We consider here 9 crystals that contain silver, whose elastic constant C13, Poisson's ratio, Debye temperature and mean nearest-neighbour distance were computed with PET-OMat-S in UPET 0.3.1 and are listed in the table that follows.

| crystal | structure | C13 (GPa) | Poisson's ratio | elastic Debye temperature (K) | mean nearest-neighbour distance (Å) |
|---|---|---|---|---|---|
| Al2AgPdSn2 | P-6m2 | 46.9 | 0.42 | 155.81 | 2.73 |
| CdCuAgSnSe4 | I-4 | 41.7 | 0.35 | 189.51 | 2.52 |
| Ag2RhIr | P3m1 | 90.8 | 0.33 | 280.52 | 2.72 |
| Co2AgPd | P-6m2 | 85.4 | 0.33 | 328.91 | 2.64 |
| Co3Ag | P-6m2 | 87.0 | 0.34 | 350.12 | 2.48 |
| La2ZnAg | P4/mmm | 34.6 | 0.30 | 194.25 | 3.26 |
| CuAgBr2 | R3m | 28.9 | 0.40 | 130.46 | 2.53 |
| YInAg | I4mm | 53.7 | 0.34 | 203.08 | 3.05 |
| CoAg2SiTe4 | I-4 | 39.3 | 0.37 | 164.09 | 2.63 |

- In most cases, the crystal with the higher elastic constant C13 of a given pair is also the one with the higher Debye temperature.
- The tendency does not hold for Al2AgPdSn2 and La2ZnAg. Although the elastic constant C13 of Al2AgPdSn2 is higher (46.9 GPa as against 34.6 GPa), its Debye temperature of 155.81 K is lower than the 194.25 K of La2ZnAg.
- The 3 crystals that contain cobalt have a mean elastic constant C13 of 70.6 GPa, the remainder one of 49.4 GPa.
- No crystal in the table exceeds Ag2RhIr in elastic constant C13 (90.8 GPa), and none falls below CuAgBr2 (28.9 GPa).